### Values of band gaps for crystals that contain caesium

This table lists the band gaps of 12 crystals that contain caesium, calculated with r2SCAN in VASP. For the structures, we relied on a prior relaxation with PBEsol. The mean atomic mass isn't a calculated result. It follows directly from the formula.

<table>
<tr><th>crystal</th><th>structure</th><th>band gap (eV)</th><th>mean atomic mass (u)</th></tr>
<tr><td>Cs2SnPbI6</td><td>P4/m</td><td>1.0</td><td>135</td></tr>
<tr><td>CsBi2</td><td>cubic Laves</td><td>0.0</td><td>184</td></tr>
<tr><td>CsI</td><td>rock salt</td><td>4.6</td><td>130</td></tr>
<tr><td>CsCoCuS2</td><td>I-4m2</td><td>0.0</td><td>64</td></tr>
<tr><td>Cs2TiPCl</td><td>P-6m2</td><td>0.0</td><td>76</td></tr>
<tr><td>Cs2LiBiI6</td><td>P4/mmm</td><td>0.2</td><td>124</td></tr>
<tr><td>CsRbCl2</td><td>P4/mmm</td><td>5.4</td><td>72</td></tr>
<tr><td>Cs6CuAuO2</td><td>P-6m2</td><td>1.8</td><td>109</td></tr>
<tr><td>CsLiBr2</td><td>P4/mmm</td><td>3.9</td><td>75</td></tr>
<tr><td>CsCuI3</td><td>P6_3/mmc</td><td>0.0</td><td>115</td></tr>
<tr><td>Cs5Sr2Sb3</td><td>I4/mmm</td><td>0.7</td><td>121</td></tr>
<tr><td>CsCuCl3</td><td>P6_3/mmc</td><td>0.0</td><td>61</td></tr>
</table>

The mean atomic mass doesn't follow the band gap in any obvious pattern across this table.